Films with (100) faces that contain silver: mean nearest-neighbour distance and work function

This table holds calculated mean nearest-neighbour distance and work function of 13 films with (100) faces that contain silver. Method: PBE, program: GPAW 26.7.0.

```
crystal          crystal structure                    film  mean nearest-neighbour distance (Å)  work function (eV)
Co2Cu4Ag(100)                 C2/m                   5.3 Å                                 2.48                 4.6
Cu2AgSn(100)                P2_1/m                  10.0 Å                                 2.65                 4.3
Cu2AgAuSn2(100)               I4mm                   6.3 Å                                 2.68                 4.4
TiAg(100)                   P4/nmm                   7.3 Å                                 2.78                 3.6
ScAgAu(100)                      –  7 Å, Au at the surface                                 2.80                 3.8
In4CuAg(100)                  I422                  13.7 Å                                 2.80                 4.0
Li2Ag5(100)                   C2/m                   4.9 Å                                 2.82                 4.1
AgTe2Se(100)                I4/mmm                   8.8 Å                                 2.83                 4.6
ScAg2(100)                       –  7 Å, Ag at the surface                                 2.85                 3.6
ScAgHg(100)                      –  7 Å, Hg at the surface                                 2.91                 3.9
MgScAg(100)                      –  7 Å, Mg at the surface                                 2.91                 3.6
CaAg(100)                     Cmcm                   8.2 Å                                 2.98                 2.9
Y3Ag2(100)                  P4/mbm                   4.2 Å                                 3.00                 3.3
```

4 crystals here contain copper. Their work function averages 4.3 eV, against 3.7 eV for the others. The work function and the mean nearest-neighbour distance tend to move in opposite directions: a larger work function mostly comes with a smaller mean nearest-neighbour distance. AgTe2Se(100) does not fit this trend. Its work function is larger than that of TiAg(100) (4.6 eV against 3.6 eV), yet its mean nearest-neighbour distance is larger (2.83 Å against 2.78 Å).